This table lists the band gaps of 10 crystals that contain silicon, calculated with HSE06 in the unnamed code. The column of mean atomic mass is computed from composition, not from the calculations.

<table>
<tr><th>crystal</th><th>mean atomic mass (u)</th><th>band gap (eV)</th></tr>
<tr><td>SiO2 (I-42d)</td><td>20.03</td><td>7.7</td></tr>
<tr><td>SiO2 (P4_12_12)</td><td>20.03</td><td>7.5</td></tr>
<tr><td>SiO2 (P3_221)</td><td>20.03</td><td>7.8</td></tr>
<tr><td>SiO2 (C2/c)</td><td>20.03</td><td>7.7</td></tr>
<tr><td>SiF4 (I-43m)</td><td>20.82</td><td>10.3</td></tr>
<tr><td>Mg2Si (antifluorite)</td><td>25.56</td><td>0.6</td></tr>
<tr><td>SiS2 (R-3m)</td><td>30.74</td><td>2.2</td></tr>
<tr><td>Si3Ge (P-4m2)</td><td>39.22</td><td>0.9</td></tr>
<tr><td>HfSiO4 (I4_1/amd)</td><td>45.10</td><td>7.3</td></tr>
<tr><td>Si3Sn (P-4m2)</td><td>50.74</td><td>0.8</td></tr>
</table>

Across the table, the mean atomic mass mostly falls as the band gap rises, though not in every case. HfSiO4 and Mg2Si run against the tendency: with a band gap of 7.3 eV against 0.6 eV, HfSiO4 has the larger band gap, whereas its mean atomic mass, 45.10 u against 25.56 u, is higher.

Values of the band gap lie between 0.6 eV, for Mg2Si, and 10.3 eV, for SiF4. Of the crystals listed, 5 contain oxygen. Their mean band gap is 7.6 eV, against 3.0 eV for the remainder.